For 9 crystals of space group Pmm2, mean nearest-neighbour distance and transverse speed of sound were calculated with PET-OMat-S in UPET and are tabulated below.

```
crystal      mean nearest-neighbour distance (Å)  transverse speed of sound (km/s)
MnFe2CoNi8                                  2.48                             3.254
Al3BAsP3                                    2.28                             4.236
Ni3Ag3Sn2                                   2.74                             1.618
Al5GaAs5P                                   2.45                             3.337
Co3CuAg2Sn2                                 2.69                             1.861
Fe2Ni5Pt                                    2.51                             2.960
FeCoPt2                                     2.61                             2.610
NiPdSi2                                     2.38                             2.740
MnFe2Ni5Pt4                                 2.57                             2.655
```

The transverse speed of sound ranges from 1.618 km/s for Ni3Ag3Sn2 to 4.236 km/s for Al3BAsP3. Where the mean nearest-neighbour distance is larger, the transverse speed of sound is usually lower. An exception is MnFe2CoNi8: its mean nearest-neighbour distance is larger than that of NiPdSi2 (2.48 Å against 2.38 Å), yet its transverse speed of sound is higher (3.254 km/s against 2.740 km/s).